Calculated surface energy and mean nearest-neighbour distance for films that contain niobium

The table lists surface energy and mean nearest-neighbour distance for 13 films that contain niobium. All values were calculated with MACE-MPA-0 in MACE 0.3.16.

```
crystal,crystal structure,film,surface energy (J/m²),mean nearest-neighbour distance (Å)
ScNbO4(001),I4_1/a,8.0 Å,0.507,1.9319
Nb2O5(110),C2/m,7.3 Å,0.583,1.8529
TaNb3O8(100),Cmmm,10.4 Å,0.946,1.9835
YNbO4(110),C2/c,14.4 Å,1.084,1.9681
NbFeO4(100),Cmmm,13.0 Å,1.135,1.9279
TaNb2C3(001),I4/mmm,13.4 Å,1.696,2.1804
NbSiAs(100),P4/nmm,8.7 Å,1.869,2.5946
Nb2MnSi6(001),C222,6.5 Å,1.943,2.5660
Nb2AsP(010),Imm2,8.6 Å,2.146,2.5221
NbPt2(010),Immm,4.0 Å,2.186,2.7120
Nb8Sn(110),I4/mmm,13.9 Å,2.336,2.8456
Zr2Ti2NbN5(100),C2/m,17.9 Å,2.401,2.1308
Ta2Nb2C3(11-20),R3m,4.7 Å,2.820,2.1025
```

As a rule, a higher surface energy comes with a larger mean nearest-neighbour distance. The rule is not strict. The tendency does not hold for Ta2Nb2C3(11-20) and NbSiAs(100). The surface energy is 2.820 J/m² for Ta2Nb2C3(11-20) and 1.869 J/m² for NbSiAs(100). The mean nearest-neighbour distance is 2.1025 Å for Ta2Nb2C3(11-20) and 2.5946 Å for NbSiAs(100), so smaller for Ta2Nb2C3(11-20).